**Results for crystals of space group P3m1: Poisson's ratio and elastic constant C44**

The following table gives 13 crystals of space group P3m1 together with their Poisson's ratio and elastic constant C44, as obtained from PET-OMAD-S+D3(BJ) calculations run in UPET.

```
crystal      Poisson's ratio  C44 (GPa)
W2Mo2TeSe6S             0.24       28.2
W4Te3Se5                0.24       21.6
Al4Se3S                 0.25       14.5
AlGeP                   0.28       36.5
Ga2AsP                  0.28       33.3
YScGaN3                 0.30       84.6
ScGa5N6                 0.31       54.7
AlIn2AsP2               0.31       26.5
Zn3Te2Se                0.31       20.4
In2SbP                  0.34       15.5
Al3In5P4N4              0.35       30.5
MgZnHgS3                0.37       16.6
Sc2AlInN4               0.37       50.1
```

At one end of the range is YScGaN3, whose elastic constant C44 is highest in the table at 84.6 GPa, and at the other end is Al4Se3S, whose elastic constant C44 is lowest, at 14.5 GPa. We looked for a connection between Poisson's ratio and elastic constant C44 in these data but found none that is clear. Calculations of this kind do not tell us whether all of these crystals can actually be made, and some of them exist only on paper.